For this report, 10 crystals of space group Cmm2 that contain phosphorus were studied. Their formation energy, density and mean nearest-neighbour distance, as calculated with PBEsol in VASP, are shown in the table. Unlike the other columns, the mean atomic mass was not calculated in the runs but simply worked out from the formula.

```
crystal       formation energy (eV/atom)  density (g/cm³)  mean nearest-neighbour distance (Å)  mean atomic mass (u)
GaB3Sb2P2                           0.19              5.1                               2.1323                  51.0
In2B2SbP3                           0.15              5.0                               2.1604                  58.2
GaIn3Sb2P2                         −0.10              5.3                               2.5430                  90.0
AlIn3Sb2P2                         −0.13              5.0                               2.5449                  84.6
Ga2In2SbP3                         −0.18              4.9                               2.4657                  73.0
Al2In2SbP3                         −0.26              4.2                               2.4697                  62.3
AlIn3As2P2                         −0.26              4.8                               2.4757                  72.9
AlGaIn2As2P2                       −0.29              4.7                               2.4501                  67.3
Sc3Al3Ga2P8                        −0.60              2.8                               2.4045                  37.7
Y3ZnTlAs2P2                        −0.73              4.6                               2.6364                  83.1
```

The mean nearest-neighbour distance and the mean atomic mass seem to follow each other: in most cases, a crystal with a larger mean nearest-neighbour distance also has a higher mean atomic mass. An exception is Y3ZnTlAs2P2: its mean nearest-neighbour distance is larger than that of GaIn3Sb2P2 (2.6364 Å against 2.5430 Å), yet its mean atomic mass is lower (83.1 u against 90.0 u). Among these crystals, the mean nearest-neighbour distance is largest for Y3ZnTlAs2P2 (2.6364 Å) and smallest for GaB3Sb2P2 (2.1323 Å).